PBEsol calculations in Quantum ESPRESSO 7.5 give the shear modulus, mean nearest-neighbour distance and Poisson's ratio of the 12 crystals of space group P3m1 listed here.

| crystal | shear modulus (GPa) | mean nearest-neighbour distance (Å) | Poisson's ratio |
|---|---|---|---|
| ScAlAs2 | 12.6 | 2.499 | 0.4063 |
| Hg2TeS | 13.2 | 2.616 | 0.3731 |
| Cd4TeS3 | 15.3 | 2.557 | 0.3705 |
| MgCdTe2 | 12.2 | 2.796 | 0.3575 |
| MgZnO2 | 42.4 | 1.971 | 0.3551 |
| MgBeO2 | 53.3 | 1.714 | 0.3415 |
| Zn2CdS3 | 26.5 | 2.347 | 0.3343 |
| ZnCdTe2 | 17.4 | 2.682 | 0.3293 |
| CsRbPdC2 | 13.5 | 2.183 | 0.3240 |
| Si5Sn | 45.9 | 2.383 | 0.2569 |
| Ga3As2P | 46.1 | 2.401 | 0.2473 |
| Si4SnC5 | 151.3 | 1.900 | 0.1960 |

The mean nearest-neighbour distance is largest for MgCdTe2 and smallest for MgBeO2, at 2.796 Å and 1.714 Å. A higher shear modulus tends to go with a smaller mean nearest-neighbour distance. Against this tendency, ZnCdTe2 has a higher shear modulus than ScAlAs2 (17.4 GPa against 12.6 GPa) and yet a larger mean nearest-neighbour distance (2.682 Å against 2.499 Å).